## Films with (11-20) faces that contain gallium, calculated mean nearest-neighbour distance and band gap

For 10 films with (11-20) faces that contain gallium, mean nearest-neighbour distance and band gap were calculated with PBE, using GPAW.

| crystal | crystal structure | film | mean nearest-neighbour distance (Å) | band gap (eV) |
|---|---|---|---|---|
| YGa2(11-20) | – | 8 Å, Ga at the surface | 2.73 | 0.00 |
| GaAlAs2(11-20) | R3m | 4.1 Å | 2.43 | 1.76 |
| Li6Ga2InCd(11-20) | – | 9 Å, Cd at the surface | 2.73 | 0.00 |
| GaCuAsBr(11-20) | R3m | 4.1 Å | 2.36 | 1.78 |
| AlGaSbAs(11-20) | P3m1 | 8.4 Å | 2.51 | 1.05 |
| Ga3AlAs4(11-20) | P3m1 | 4.1 Å | 2.43 | 1.88 |
| GaBAs2(11-20) | R3m | 7.5 Å | 2.17 | 0.66 |
| GaAs(11-20) | NiAs type | 5.6 Å | 2.53 | 0.00 |
| GaCuTe2(11-20) | R-3m | 4.0 Å | 2.47 | 1.31 |
| LiYGa4(11-20) | P-6m2 | 8.7 Å | 2.72 | 0.00 |

Where the band gap is larger, the mean nearest-neighbour distance is usually smaller. Compare GaAlAs2(11-20) and GaBAs2(11-20): the band gap is larger for GaAlAs2(11-20) (1.76 eV, against 0.66 eV), but the mean nearest-neighbour distance is larger (2.43 Å, against 2.17 Å).